For 11 films that contain lanthanum, the table gives the mean nearest-neighbour distance and ionisation energy. These values come from calculations with PBE, carried out in CP2K 2026.2.

| crystal | crystal structure | film | mean nearest-neighbour distance (Å) | ionisation energy (eV) |
|---|---|---|---|---|
| LaCuO2(11-20) | R-3m | 9.6 Å | 1.9580 | 3.532 |
| LaCl3(0001) | P6_3/m | 4.4 Å | 2.8150 | 8.339 |
| LaLu2AlO6(11-20) | – | 8 Å, Al at the surface | 1.9600 | 6.657 |
| LaAgO2(11-20) | R-3m | 5.8 Å | 2.1236 | 3.898 |
| LaTi2TaO8(100) | I-4m2 | 10.6 Å | 1.8727 | 6.646 |
| La2O3(0001) | P-3m1 | 6.0 Å | 2.4435 | 5.578 |
| LaLu2YO6(11-20) | – | 8 Å, Y at the surface | 2.1675 | 4.366 |
| LaLuO3(11-20) | P3m1 | 7.5 Å | 2.1954 | 4.036 |
| LaTaO4(001) | C2/m | 14.2 Å | 1.9981 | 5.871 |
| LaLu2ScO6(11-20) | – | 8 Å, Sc at the surface | 2.0992 | 4.850 |
| NaLaO2(001) | I4_1/amd | 11.4 Å | 2.4050 | 3.296 |

If we set the mean nearest-neighbour distance against the ionisation energy, no clear pattern emerges for these crystals. No crystal in the table exceeds LaCl3(0001) in mean nearest-neighbour distance, which reaches 2.8150 Å there, and none falls below LaTi2TaO8(100), at 1.8727 Å.